Using PBEsol in Quantum ESPRESSO 7.5, we computed the band gap and formation energy of 10 crystals that contain selenium. The table summarizes what came out.

| crystal | band gap (eV) | formation energy (eV/atom) |
|---|---|---|
| ZrHf2GeSe8 (R3m) | 0.000 | −0.78 |
| CsLiNb2Se6 (R32) | 0.000 | −0.73 |
| NbV2MoSe6 (R3) | 0.000 | −0.61 |
| SnPb7Se4S4 (Cmmm) | 0.000 | −0.53 |
| Ga6Se7 (P2_1/m) | 0.000 | −0.43 |
| Cd4PbTe4Se (R3m) | 0.569 | −0.33 |
| Zn4SnTe4Se (Cm) | 0.000 | −0.29 |
| SiSe2 (C2) | 1.385 | −0.26 |
| Pb5TeSe4 (I-4m2) | 0.401 | −0.24 |
| Ge4SnTe2Se3 (I4mm) | 0.158 | −0.19 |

The highest formation energy in the table belongs to Ge4SnTe2Se3, and the lowest formation energy belongs to ZrHf2GeSe8. Sorting by formation energy and by band gap gives broadly similar orders, since crystals with a higher formation energy tend to have a larger band gap. When Ge4SnTe2Se3 and Cd4PbTe4Se are compared, the tendency is reversed: Ge4SnTe2Se3 has the higher formation energy, −0.19 eV/atom against −0.33 eV/atom, yet its band gap is smaller, 0.158 eV against 0.569 eV.

Band gaps calculated with PBEsol are usually smaller than measured ones.